### Crystals of space group Cmc2_1 that contain nitrogen compared by minimum direct gap, maximum zone-centre phonon frequency without LO shift, density and lattice parameter c

The table covers 10 crystals of space group Cmc2_1 that contain nitrogen. For each one it lists the minimum direct gap, maximum zone-centre phonon frequency without LO shift, density and lattice parameter c, as calculated in the unnamed plane-wave code with PBEsol.

```
crystal	minimum direct gap (eV)	max. phonon at Γ, no LO shift (cm⁻¹)	density (g/cm³)	c (Å)
InB2N3	0.875	1034.55	5.968	4.424
Ga3SbN2	1.092	577.96	6.411	5.712
Ga3AsN2	1.284	597.48	6.033	5.590
VZn2N3	1.361	820.53	5.466	5.219
Mg2SbN3	1.443	723.30	4.343	5.354
Ga3PN2	1.796	607.84	5.379	5.530
Ti2N2O	2.187	869.71	2.858	5.423
Zn2PN3	3.347	971.99	5.429	4.939
Si2N2O	4.939	1052.91	2.779	4.865
Li2PNO2	5.778	1082.69	2.632	4.706
```

If we sort the table by minimum direct gap, Li2PNO2 comes out on top with 5.778 eV and InB2N3 at the bottom with 0.875 eV. A larger minimum direct gap usually goes with a lower density in this table. This is a tendency, and it has exceptions. Zn2PN3 and Mg2SbN3 run against this: Zn2PN3 has the larger minimum direct gap (3.347 eV against 1.443 eV), yet its density is higher (5.429 g/cm³ against 4.343 g/cm³).